Calculated band gaps for crystals that contain zirconium

For 9 crystals that contain zirconium, the band gaps were calculated with HSE06. The calculations were done in VASP 6.6.1. The table shows the results. The crystal structures had been relaxed with PBEsol before these calculations. Unlike the other values, the mean atomic mass is not a result of the calculations. It is taken from the formula.

| crystal | band gap (eV) | mean atomic mass (u) |
|---|---|---|
| ZrHfTi2O8 (P422) | 4.641 | 41.1 |
| ZrSi3O8 (Cmmm) | 4.788 | 25.3 |
| ZrTiS4 (P2_1/m) | 1.336 | 44.6 |
| ScZr3S4 (Pm-3m) | 0.000 | 55.9 |
| Zr2SiGeO8 (Imm2) | 4.124 | 34.3 |
| ZrO2 (P4_2/mnm) | 5.264 | 41.1 |
| Sr2ZrSnO6 (I4/m) | 5.963 | 48.1 |
| ZrTi2Pb3O9 (Cmm2) | 3.344 | 63.5 |
| ZrHfO4 (P2_1/m) | 5.956 | 55.6 |

The table spans values of the band gap from 0.000 eV to 5.963 eV. The top value is found for Sr2ZrSnO6. The bottom value is found for ScZr3S4. The band gap does not show a clear connection to the mean atomic mass here. Calculations of this kind do not show whether all of these crystals can be made. Some of them exist only on paper.